# Computed volume per atom and effective hole mass for a set of crystals of four elements

We calculated the volume per atom and effective hole mass of 6 crystals of four elements with r2SCAN+rVV10 in VASP. The results are collected in the table below.

| crystal | volume per atom (Å³) | hole mass (mₑ) |
|---|---|---|
| Pb4Sb2Te2S5 (R-3m) | 27.719 | 0.1 |
| GeBi3SbTe7 (P3m1) | 33.162 | 0.2 |
| PbSbAsO6 (P312) | 13.563 | 0.6 |
| NaYSn2O6 (P4/mmm) | 12.729 | 1.6 |
| Li2VSbO6 (R-3) | 9.656 | 1.8 |
| LaLuAl2O6 (P-3m1) | 12.296 | 2.0 |

Of all crystals in the table, GeBi3SbTe7 has the largest volume per atom and Li2VSbO6 the smallest. When the crystals are compared by volume per atom, those with a larger volume per atom mostly have a smaller effective hole mass. Compare GeBi3SbTe7 and Pb4Sb2Te2S5. GeBi3SbTe7 has the larger volume per atom, 33.162 Å³ against 27.719 Å³. Its effective hole mass, however, is larger: 0.2 mₑ against 0.1 mₑ.